**Table of crystals of space group P3m1 that contain nitrogen with their minimum direct gap, density and lattice parameter a**

Here we compare 10 crystals of space group P3m1 that contain nitrogen by their minimum direct gap, density and lattice parameter a. All values come from calculations with SCAN in VASP.

| crystal | minimum direct gap (eV) | density (g/cm³) | a (Å) |
|---|---|---|---|
| Al2BN3 | 5.02 | 3.3 | 2.9458 |
| Al3GaB2N6 | 4.07 | 3.9 | 2.9595 |
| ScAl2N3 | 3.48 | 3.3 | 3.1903 |
| Al2GaN3 | 3.48 | 4.3 | 3.1162 |
| YAl2N3 | 3.06 | 4.0 | 3.2655 |
| ScGaN2 | 2.59 | 4.6 | 3.3673 |
| Al5InN6 | 1.84 | 4.1 | 3.1647 |
| GaSbN2 | 0.71 | 5.6 | 3.2342 |
| Al3P2N | 0.56 | 2.6 | 3.6048 |
| MgGeN2 | 0.47 | 4.4 | 3.2080 |

The lattice parameter a ranges from 2.9458 Å for Al2BN3 to 3.6048 Å for Al3P2N. As a rule, the lattice parameter a is smaller where the minimum direct gap is larger.

ScGaN2 runs against this tendency: its minimum direct gap is larger than that of MgGeN2 (2.59 eV against 0.47 eV), yet its lattice parameter a is larger (3.3673 Å against 3.2080 Å). Another exception comes from YAl2N3 and Al5InN6. The minimum direct gap of YAl2N3 is larger (3.06 eV versus 1.84 eV), yet YAl2N3 has a larger lattice parameter a than Al5InN6, with 3.2655 Å compared with 3.1647 Å.